Calculated densities of states at the Fermi level for 10 crystals that contain silicon (PBE, CP2K 2026.2). Structures were relaxed beforehand with PBEsol. Mean atomic masses were taken from the formulae and are not outputs of the runs.

```
crystal	structure	DOS at the Fermi level (states/eV per atom)	mean atomic mass (u)
Ni2SiGe	Pmc2_1	0.28	55
TaWSi3Ge	P4mm	0.22	87
NiPtSiGe	P2_1	0.39	89
CoPt2Si6	Immm	0.16	69
PtSi	P4/nmm	0.12	112
Ti3NiSi4	Pm	0.48	39
Si3Ge5Pb2	I-4m2	0.04	86
HfSi	rock salt	0.27	103
Si5Ge2Sn2C	Imm2	0.12	54
PdSi	Pmmn	0.24	67
```

The mean atomic mass does not follow the density of states at the Fermi level in any obvious way across these crystals. The highest density of states at the Fermi level in the table is that of Ti3NiSi4 (0.48 states/eV per atom), the lowest that of Si3Ge5Pb2 (0.04 states/eV per atom). Split by whether they contain nickel: 3 crystals do, with a mean density of states at the Fermi level of 0.38 states/eV per atom, and the rest average 0.17 states/eV per atom.